## Density and band gap in crystals that contain magnesium

Below are 12 crystals that contain magnesium. For each, the density and band gap are given. The values come from r2SCAN calculations in the unnamed code.

| crystal | structure | density (g/cm³) | band gap (eV) |
|---|---|---|---|
| Mg4Ag3Au | Im-3m | 7.188 | 0.000 |
| KMg2GaS4 | I-42m | 2.554 | 3.353 |
| Ca4MgGe4Pb3 | P-43m | 5.215 | 0.000 |
| MgZn2O3 | P6_3mc | 4.758 | 1.882 |
| MgAg2 | cubic Laves | 6.890 | 0.000 |
| Mg3ZnCd2Te6 | P31m | 4.683 | 1.852 |
| MgBr2 | rutile | 3.802 | 4.016 |
| Mg2TeS | Cm | 3.118 | 2.546 |
| Mg2Ni3B | R-3m | 5.667 | 0.000 |
| MgZnO2 | Cmmm | 4.096 | 2.579 |
| MgZn2Te3 | Pmm2 | 4.918 | 1.990 |
| MgAgN | P6_3/mmc | 5.695 | 0.000 |

Crystals that contain silver: 3 entries, mean band gap 0.000 eV. All others: mean band gap 2.024 eV. As a rule, the band gap is smaller where the density is higher. The rule is not strict. An exception: MgZn2Te3 has a higher density than Mg3ZnCd2Te6 (4.918 g/cm³ against 4.683 g/cm³). Its band gap is larger all the same (1.990 eV against 1.852 eV).